# Computed outward shift of the neighbours and defect formation energy of selected indium vacancies

The outward shift of the neighbours and defect formation energy of 19 indium vacancies were calculated with r2SCAN, using the unnamed code, and are collected in the table.

| crystal | crystal structure | defect | mean outward shift of neighbours (Å) | defect formation energy (eV) |
|---|---|---|---|---|
| In5Sb2AsP2 | Cm | In vacancy (site 2 of 5), cell of 29 atoms | −0.642 | 2.91 |
| In6SbAsP4 | C222 | In vacancy (next to 1 As, 2 P and 1 Sb), cell of 23 atoms | −0.639 | 3.10 |
| GaIn2Sb3 | P3m1 | In vacancy (site 2 of 2), cell of 23 atoms | −0.316 | 2.72 |
| Ga2In3As2P3 | Imm2 | In vacancy (site 2 of 3), cell of 29 atoms | −0.257 | 4.16 |
| Ga5In2P7 | Imm2 | In vacancy, cell of 27 atoms | −0.207 | 4.37 |
| Al3GaIn2As6 | C2/m | In vacancy, cell of 35 atoms | −0.123 | 0.93 |
| InP | zinc blende | In vacancy, cell of 31 atoms | −0.117 | 4.08 |
| In3Cu8Ag | R3m | In vacancy (next to 1 Ag, 12 Cu and 3 In), cell of 35 atoms | −0.053 | 1.06 |
| Y2InTl5 | I4/mmm | In vacancy, cell of 31 atoms | −0.047 | 0.72 |
| InAg6Sn | P4/mmm | In vacancy, cell of 31 atoms | −0.043 | 0.83 |
| ScInTe2 | R3m | In vacancy, cell of 27 atoms | 0.001 | 0.17 |
| GaInTe2 | P4/mmm | In vacancy, cell of 31 atoms | 0.022 | 0.52 |
| InNi3Sn2 | P6/mmm | In vacancy, cell of 35 atoms | 0.045 | 2.42 |
| Ga3InO6 | R3 | In vacancy, cell of 39 atoms | 0.106 | 8.70 |
| In4Te3O3 | Cm | In vacancy (site 3 of 4), cell of 29 atoms | 0.116 | 2.70 |
| YSc5In2N8 | R3m | In vacancy (site 2 of 2), cell of 47 atoms | 0.120 | 5.60 |
| Y2GaInN4 | R-3m | In vacancy, cell of 31 atoms | 0.122 | 5.97 |
| In8TeSeS6 | Cm | In vacancy (site 3 of 6), cell of 31 atoms | 0.222 | 3.78 |
| Al2In2P3N | P3m1 | In vacancy (next to 3 N and 1 P), cell of 31 atoms | 0.241 | 4.57 |

No clear relation between outward shift of the neighbours and defect formation energy is apparent in this table. Separating the 3 crystals that contain nitrogen from the others gives mean defect formation energy values of 5.38 eV and 2.70 eV, respectively. The lowest defect formation energy in the table is that of the In vacancy in ScInTe2 (0.17 eV), and the highest defect formation energy is that of the In vacancy in Ga3InO6 (8.70 eV).

All defects are taken as neutral. Their energies are given for atoms exchanged with the pure elements.